**Formation energy, elastic constant C11, bulk modulus and elastic constant C44 of crystals of space group R3m**

The table lists formation energy, elastic constant C11, bulk modulus and elastic constant C44 for 14 crystals of space group R3m, calculated with MACE-MPA-0 in MACE.

| crystal | formation energy (eV/atom) | C11 (GPa) | bulk modulus (GPa) | C44 (GPa) |
|---|---|---|---|---|
| ScTlTeSe | -1.1028 | 63.01 | 33.7 | 20.7 |
| Ge4TeSe3 | -0.1833 | 70.87 | 34.2 | 17.5 |
| GeSn9 | 0.0195 | 52.39 | 36.7 | 9.7 |
| LuTlSeS | -1.4311 | 77.41 | 39.7 | 24.6 |
| Al2Ga2InSb5 | -0.1452 | 84.01 | 47.8 | 19.8 |
| In4SbP2N | 0.0439 | 85.16 | 61.5 | 17.1 |
| In7As2P5 | -0.2311 | 105.35 | 64.0 | 22.4 |
| GaBAsP | -0.0805 | 159.06 | 89.4 | 39.2 |
| Al6GaP7 | -0.6041 | 163.72 | 93.4 | 38.0 |
| Mn2NiPdSb2 | -0.2489 | 145.11 | 97.0 | 35.8 |
| Y2Pt2SbAs | -1.1447 | 154.64 | 104.8 | 26.8 |
| Sc4ZnCdO8 | -2.9262 | 242.76 | 114.6 | 31.0 |
| CoNiRu2Si8 | -0.3591 | 191.16 | 165.7 | 38.5 |
| ZrTi2NbN4 | -1.5472 | 432.10 | 268.2 | 164.6 |

As a tendency, elastic constant C11 is higher in crystals whose bulk modulus is higher. The tendency does not hold for Mn2NiPdSb2 and GaBAsP. Although the bulk modulus of Mn2NiPdSb2 (97.0 GPa) is higher than that of GaBAsP (89.4 GPa), its elastic constant C11 (145.11 GPa) is lower than that of GaBAsP (159.06 GPa). ZrTi2NbN4 has the highest elastic constant C11 in the table (432.10 GPa), GeSn9 the lowest (52.39 GPa).